## Crystals with the cubic perovskite structure: minimum optical phonon frequency, maximum zone-centre phonon frequency without LO shift and lattice parameter a

In this section we look at 13 crystals with the cubic perovskite structure, whose minimum optical phonon frequency, maximum zone-centre phonon frequency without LO shift and lattice parameter a were calculated with PET-OMAD-S in UPET 0.3.1 and are given in the table below. The column for the mean atomic mass requires no calculation, as it is given by the formula of each crystal.

| crystal | min. optical phonon at Γ (cm⁻¹) | max. phonon at Γ, no LO shift (cm⁻¹) | mean atomic mass (u) | a (Å) |
|---|---|---|---|---|
| SiPbO3 | 133.86 | 538.2 | 56.66 | 3.71 |
| LaAlO3 | 111.38 | 650.3 | 42.78 | 3.79 |
| CaMoO3 | -82.23 | 684.9 | 36.80 | 3.92 |
| KNbH3 | 40.36 | 1358.4 | 27.01 | 3.94 |
| KNbO3 | -168.72 | 472.2 | 36.00 | 3.99 |
| SrTaO3 | 59.87 | 642.5 | 63.31 | 4.02 |
| SnPbO3 | -119.10 | 665.9 | 74.78 | 4.07 |
| BaTaO3 | 114.24 | 561.0 | 73.26 | 4.07 |
| CsBiO3 | 90.48 | 417.9 | 77.98 | 4.32 |
| YAlRh3 | -103.17 | 519.3 | 84.92 | 4.45 |
| KPbCl3 | -72.62 | 145.2 | 70.53 | 5.60 |
| TlPbBr3 | -46.20 | 113.0 | 130.26 | 5.81 |
| TlPbI3 | -45.29 | 91.8 | 158.46 | 6.17 |

- In most cases, a crystal with a higher mean atomic mass also has a larger lattice parameter a, though this should be read as a tendency rather than a strict rule.
- The tendency does not hold for SiPbO3 and KNbH3. With a higher mean atomic mass (56.66 u against 27.01 u), SiPbO3 still has a smaller lattice parameter a (3.71 Å against 3.94 Å).
- A further exception appears when we compare LaAlO3 with KNbO3. Although LaAlO3 has a higher mean atomic mass than KNbO3, 42.78 u as opposed to 36.00 u, its lattice parameter a is smaller, at 3.79 Å compared with 3.99 Å.
- The lattice parameter a ranges from 3.71 Å for SiPbO3 up to 6.17 Å for TlPbI3.

A negative phonon frequency in this table is the conventional way of writing an imaginary one, so its presence indicates that the structure, as given, is not stable.